## Calculated outward shift of the neighbours, defect formation energy and maximum shift of a host atom of point defects in crystals that contain sulfur

All values below come from PBE calculations in VASP and give the outward shift of the neighbours, defect formation energy and maximum shift of a host atom of 8 point defects in crystals that contain sulfur.

```
crystal,crystal structure,defect,mean outward shift of neighbours (Å),defect formation energy (eV),max. shift of a host atom (Å)
TaNbPdS6,–,"Pd-on-S antisite (site 1 of 6), sheet, cell of 27 atoms",0.06,1.9,0.10
Zn2SeS,R3m,"Zn vacancy (next to 3 S and 1 Se), cell of 27 atoms",-0.02,3.6,0.13
Sn3Te2S,P-3m1,"Te-on-S antisite, cell of 24 atoms",0.14,0.4,0.14
Hf3As2S3,P-62m,"S vacancy, cell of 23 atoms",0.13,2.3,0.19
CdZnS2,P3m1,"Cd vacancy, cell of 35 atoms",-0.16,3.6,0.22
LiPS3,C2/m,"S-on-Li antisite, cell of 30 atoms",0.02,4.2,0.40
Cd3CoS4,Amm2,"Co vacancy, cell of 31 atoms",0.25,1.5,0.52
Zr2TiSnS8,C2/m,"Sn-on-S antisite (next to 1 Sn and 2 Zr), cell of 24 atoms",0.06,0.8,0.56
```

The table shows no consistent connection between maximum shift of a host atom and outward shift of the neighbours. At the top in maximum shift of a host atom stands the Sn-on-S antisite in Zr2TiSnS8 with 0.56 Å, at the bottom the Pd-on-S antisite in TaNbPdS6 with 0.10 Å.

The energies describe neutral defects, with atoms exchanged against the pure elements.